## Crystals that contain oxygen: band gap and effective hole mass

For 11 crystals that contain oxygen I ran BLYP calculations in VASP 6.6.1 to get the band gap and effective hole mass. The values are in the table. Geometries: relaxed earlier with PBEsol, then kept fixed for these calculations. The mean atomic mass is fixed by the formula, so it is not part of the calculated results.

```
crystal	band gap (eV)	hole mass (mₑ)	mean atomic mass (u)
HfTiSiGeO8 (Pm)	1.873	1.790	38
PbTeO3 (P2_1/m)	2.367	1.307	77
MgCdO2 (P-4m2)	1.236	0.710	42
YZnGaO4 (R3m)	2.502	1.711	41
Ga2O3 (R-3c)	2.842	1.440	37
SiGeSn2O8 (P2/m)	1.619	1.438	39
ZrSi3O8 (P3m1)	4.556	1.721	25
Sr2TiGeO6 (P-3m1)	2.439	1.794	39
CaTeO3 (P2_1/m)	2.944	6.440	43
SiGe2SnO8 (Pm)	1.856	1.404	35
Si3GeO8 (P3m1)	4.777	1.832	24
```

Of all rows, Si3GeO8 shows the largest band gap, at 4.777 eV. The smallest band gap belongs to MgCdO2, at 1.236 eV. Where the band gap is larger, the effective hole mass is usually larger too. The rule is not strict. Ga2O3 and HfTiSiGeO8 do not fit the trend: band gap 2.842 eV against 1.873 eV, yet effective hole mass 1.440 mₑ against 1.790 mₑ, so the effective hole mass of Ga2O3 is smaller. There is one more case of this kind. Although the band gap of PbTeO3 (2.367 eV) is larger than that of SiGeSn2O8 (1.619 eV), the effective hole mass of PbTeO3 is smaller, 1.307 mₑ compared with 1.438 mₑ for SiGeSn2O8.

Keep in mind that BLYP band gaps generally come out below the measured ones.